The table below lists the net spin moment per atom, mean nearest-neighbour distance and surface energy of 14 films with (010) faces, calculated with PBEsol in Quantum ESPRESSO.

```
crystal        crystal structure    film  net moment per atom (μB)  mean nearest-neighbour distance (Å)  surface energy (J/m²)
TiVO4(010)                  Cmmm   6.5 Å                      0.17                                1.834                  0.337
TiNbO4(010)                 Pnc2   9.3 Å                      0.00                                1.864                  1.259
CrPbO4(010)                 Cmmm   6.7 Å                      0.31                                1.947                  0.477
CrF2(010)                 P2_1/c  11.6 Å                      1.33                                1.955                  0.887
NaCoF4(010)                 Cmmm   3.6 Å                      0.67                                1.965                  0.189
FeNiB(010)                  Ima2   5.0 Å                      0.85                                2.001                  3.237
Nb2CrCN2(010)               Imm2   6.5 Å                      0.35                                2.063                  1.465
BaNiF4(010)               Cmc2_1  21.6 Å                      0.33                                2.083                  0.302
MnFeCo2(010)                Imm2   4.0 Å                      2.49                                2.336                  2.536
Fe3Co(010)                  Cmmm   4.0 Å                      2.46                                2.364                  2.691
FeCo(010)                   Cmme   5.9 Å                      2.23                                2.381                  2.659
Fe3Ni(010)                  Cmmm   7.8 Å                      2.16                                2.404                  2.603
CoNi2Pt2(010)               Imm2   5.4 Å                      0.82                                2.449                  2.442
NiCuRu(010)                 Imm2   3.6 Å                      0.49                                2.450                  2.410
```

Among these crystals, the largest net spin moment per atom belongs to MnFeCo2(010), at 2.49 μB, and the smallest to TiNbO4(010), at 0.00 μB. Where the net spin moment per atom is larger, the surface energy is in most cases higher too. This does not hold for NaCoF4(010) and TiNbO4(010). The net spin moment per atom of NaCoF4(010) is larger (0.67 μB against 0.00 μB), while its surface energy is lower (0.189 J/m² against 1.259 J/m²).